The following table holds 17 point defects in crystals that contain tantalum. For each of them the density of states near the Fermi level and maximum atomic spin moment were calculated with PBE, and the program used was VASP.

| crystal | crystal structure | defect | DOS within 0.4 eV of the Fermi level (states/eV per atom) | max. spin moment of an atom (μB) |
|---|---|---|---|---|
| TaNbCo4 | F-43m | Nb-on-Ta antisite, cell of 24 atoms | 1.5 | 0.26 |
| TaCo2 | P6_3/mmc | Al-doped, cell of 36 atoms | 1.4 | 0.66 |
| TaFe2 | P6_3/mmc | Sn-doped, cell of 36 atoms | 1.2 | 1.50 |
| TaFeNiPt | P4mm | 12.5% Pd | 0.9 | 2.91 |
| Ta4Co2N | Fd-3m | Cu-doped, cell of 28 atoms | 0.9 | 0.76 |
| ScTaCo2 | P4/mmm | H interstitial, cell of 33 atoms | 0.9 | 1.00 |
| Ta3Mn3Sb2 | Pmm2 | Mn-on-Sb antisite (site 1 of 2), cell of 32 atoms | 0.8 | 2.62 |
| TaAlCo2 | P4/mmm | 12.5% V | 0.8 | 0.45 |
| ScTaFeCo | P4mm | Co-on-Ta antisite, cell of 32 atoms | 0.7 | 1.63 |
| Ta2Nb4C3 | P-3m1 | 12.5% Mn | 0.5 | 2.06 |
| Ta2NbVO8 | Cmm2 | Nb-on-Ta antisite (site 1 of 2), cell of 24 atoms | 0.4 | 2.18 |
| Ta2VSi3C6 | P3m1 | 4.17% N | 0.4 | 0.75 |
| TaNbVN3 | P3m1 | N vacancy (next to 3 Nb and 3 V), cell of 23 atoms | 0.4 | 0.28 |
| Ta3VO8 | Cmmm | O vacancy (site 1 of 3), cell of 23 atoms | 0.3 | 2.20 |
| Ta3AlC2 | P6_3/mmc | 16.7% Fe | 0.3 | 2.83 |
| TaVO4 | Cmmm | V vacancy, cell of 23 atoms | 0.3 | 1.41 |
| Ta3Nb2VN6 | P3 | N vacancy (next to 1 Nb, 3 Ta and 1 V), cell of 35 atoms | 0.2 | 0.62 |

The maximum atomic spin moment ranges from 0.26 μB for the Nb-on-Ta antisite in TaNbCo4 up to 2.91 μB for TaFeNiPt with 12.5% Pd. For these crystals, the density of states near the Fermi level does not rise or fall in any regular way with the maximum atomic spin moment. The mean maximum atomic spin moment is 0.55 μB for the 3 crystals that contain nitrogen and 1.60 μB for all the others.